Using VASP at the r2SCAN level, we obtain the phonon-limited hole mobility at 300 K, effective electron mass and density for 6 crystals that contain aluminium. The table below summarizes them. For the mobility, the bands were fitted to HSE06 in VASP, and the electron–phonon couplings come from a GGA in Quantum ESPRESSO.

\begin{tabular}{lrrr}
\hline
crystal & hole mobility at 300 K (cm²/(V s)) & electron mass (mₑ) & density (g/cm³) \\
\hline
Al2GaBiAs2 (I-4m2) & 2227.1 & 0.054 & 5.207 \\
Al2GaSbAs2 (I-4m2) & 568.0 & 0.197 & 4.382 \\
AlN (wurtzite) & 72.7 & 0.311 & 3.277 \\
Al2InP3 (P3m1) & 109.2 & 0.349 & 3.273 \\
SrAl2C2 (P-3m1) & 58.2 & 0.360 & 3.894 \\
AlN (rock salt) & 70.2 & 0.398 & 4.149 \\
\hline
\end{tabular}

On the whole, the phonon-limited hole mobility at 300 K falls as the effective electron mass rises, although the trend admits exceptions. Compare Al2InP3 with AlN (wurtzite). The effective electron mass of Al2InP3 is larger (0.349 mₑ against 0.311 mₑ), while its phonon-limited hole mobility at 300 K is higher (109.2 cm²/(V s) against 72.7 cm²/(V s)).